**Status of the density of states near the Fermi level, work function and mean nearest-neighbour distance calculations for films with (110) faces that contain bismuth**

I have now computed density of states near the Fermi level, work function and mean nearest-neighbour distance for 7 films with (110) faces that contain bismuth with PBEsol, running GPAW, and the results are collected in the following table.

```
crystal        crystal structure                     film  DOS within 0.2 eV of the Fermi level (states/eV per atom)  work function (eV)  mean nearest-neighbour distance (Å)
MgCuBi(110)         half-Heusler                    6.7 Å                                                        0.3                 4.2                                 2.67
GaBi(110)            zinc blende                    6.7 Å                                                        0.2                 4.3                                 2.74
ScBi(110)              rock salt                   14.7 Å                                                        0.3                 4.1                                 2.93
Au3Sn2Bi(110)                  –  15 Å, Bi at the surface                                                        0.4                 4.2                                 2.99
LiBi(110)                 P4/mmm                   14.1 Å                                                        0.4                 3.9                                 3.07
PbBi(110)                 P4/mmm                    4.9 Å                                                        0.5                 3.6                                 3.19
NaBi(110)                 P4/mmm                    7.2 Å                                                        0.9                 3.8                                 3.36
```

I find the highest density of states near the Fermi level for NaBi(110), at 0.9 states/eV per atom, and the lowest density of states near the Fermi level for GaBi(110), at 0.2 states/eV per atom. I see a general tendency for a larger mean nearest-neighbour distance to go with a higher density of states near the Fermi level. The trend does not hold for GaBi(110) and MgCuBi(110). Although the mean nearest-neighbour distance of GaBi(110) is larger (2.74 Å compared with 2.67 Å), its density of states near the Fermi level of 0.2 states/eV per atom is lower than the 0.3 states/eV per atom of MgCuBi(110).